# Gap between filled and empty levels and maximum atomic spin moment of point defects in crystals that contain oxygen

Calculations with SCAN in VASP give the gap between filled and empty levels and maximum atomic spin moment of the 7 point defects in crystals that contain oxygen shown in the table. Before the calculations, each structure was relaxed using PBE.

```
crystal   crystal structure                                                             defect  gap between filled and empty levels (eV)  max. spin moment of an atom (μB)
HfSiO4                I-4m2  Al-doped, +1% biaxial strain in the (001) plane, cell of 24 atoms                                     0.000                               0.1
SiGeO4                 P2_1                                         Ga-doped, cell of 24 atoms                                     0.052                               0.2
SiO2                 P3_121                                                           16.7% Al                                     0.000                               0.2
Al3GaO6                  R3                                                           16.7% Sn                                     0.000                               0.4
MgSiO3                 C2/m                                         Ga-doped, cell of 30 atoms                                     0.000                               0.4
BPO4                    I-4                                        B vacancy, cell of 29 atoms                                     0.886                               0.5
TiWBi2O8                 C2                                                            12.5% N                                     1.244                               0.6
```

Crystals with a larger maximum atomic spin moment tend to have a larger gap between filled and empty levels as well. Compare Al3GaO6 with 16.7% Sn and Ga-doped SiGeO4: the maximum atomic spin moment is 0.4 μB for Al3GaO6 with 16.7% Sn and 0.2 μB for Ga-doped SiGeO4, so Al3GaO6 with 16.7% Sn has the larger maximum atomic spin moment. Its gap between filled and empty levels, however, is smaller: 0.000 eV against 0.052 eV. Reading down the maximum atomic spin moment column, the largest value is that of TiWBi2O8 with 12.5% N, 0.6 μB, and the smallest value is that of Al-doped HfSiO4, 0.1 μB.